The table lists Debye temperature, band gap and elastic constant C44 for 7 crystals of space group Fm-3m. All values were calculated with PBE in GPAW.

| crystal | elastic Debye temperature (K) | band gap (eV) | C44 (GPa) |
|---|---|---|---|
| Cs2ScInF6 | 190.4 | 4.156 | 8.5 |
| ZrZnF6 | 390.3 | 6.373 | 16.3 |
| ZrNiF6 | 421.1 | 1.679 | 17.1 |
| Ba2YNbO6 | 482.5 | 3.002 | 67.7 |
| CaV2O6 | 773.3 | 0.000 | 87.4 |
| Ba2ZrTiO6 | 552.9 | 2.306 | 99.8 |
| TaFe3 | 387.4 | 0.000 | 110.1 |

- The mean band gap is 4.069 eV for the 3 crystals that contain fluorine, and 1.327 eV for the rest.
- Where the elastic constant C44 is higher, the band gap is mostly smaller.
- Compare ZrZnF6 with Cs2ScInF6. The elastic constant C44 is 16.3 GPa for ZrZnF6 and 8.5 GPa for Cs2ScInF6. The band gap is 6.373 eV and 4.156 eV. So ZrZnF6 has the higher elastic constant C44 and yet the larger band gap.